## Point defects in crystals that contain silicon: outward shift of the neighbours, maximum shift of a host atom and defect formation energy

The table lists the outward shift of the neighbours, maximum shift of a host atom and defect formation energy of 7 point defects in crystals that contain silicon. All values were calculated with PET-OMAD-S in UPET.

```
crystal   crystal structure                                                       defect  mean outward shift of neighbours (Å)  max. shift of a host atom (Å)  defect formation energy (eV)
SiGe2Sn                 R3m                                 Sn vacancy, cell of 27 atoms                                  -0.6                          0.688                          1.65
Ti3NbSi4               Pmmm  Nb-on-Ti antisite (next to 8 Si and 4 Ti), cell of 32 atoms                                   0.0                          0.024                          0.39
SiGe5                  P3m1                          Ge-on-Si antisite, cell of 24 atoms                                   0.0                          0.044                         -0.05
PdPtSiGe             Pmc2_1                                 Pd vacancy, cell of 31 atoms                                  -0.1                          0.313                          2.01
Si13Ge                   Cm                 Si vacancy (site 13 of 13), cell of 27 atoms                                  -0.3                          0.721                          3.14
SiC                wurtzite                                  C vacancy, cell of 35 atoms                                   0.1                          0.068                          3.00
Si5Ge2C3                R3m            Ge-on-Si antisite (site 5 of 5), cell of 30 atoms                                   0.1                          0.084                          0.55
```

The defect formation energy generally increases with the maximum shift of a host atom. This holds for most, though not necessarily all, of the crystals. Compare the Sn vacancy in SiGe2Sn with the C vacancy in SiC. The maximum shift of a host atom is 0.688 Å for the Sn vacancy in SiGe2Sn and 0.068 Å for the C vacancy in SiC. The defect formation energy, however, is 1.65 eV for the Sn vacancy in SiGe2Sn and 3.00 eV for the C vacancy in SiC, so that of the Sn vacancy in SiGe2Sn is lower. Of all crystals listed, the Si vacancy in Si13Ge has the highest defect formation energy (3.14 eV). The Ge-on-Si antisite in SiGe5 has the lowest defect formation energy (-0.05 eV). The defect energies refer to neutral defects. Atoms are taken from or given to the pure elements.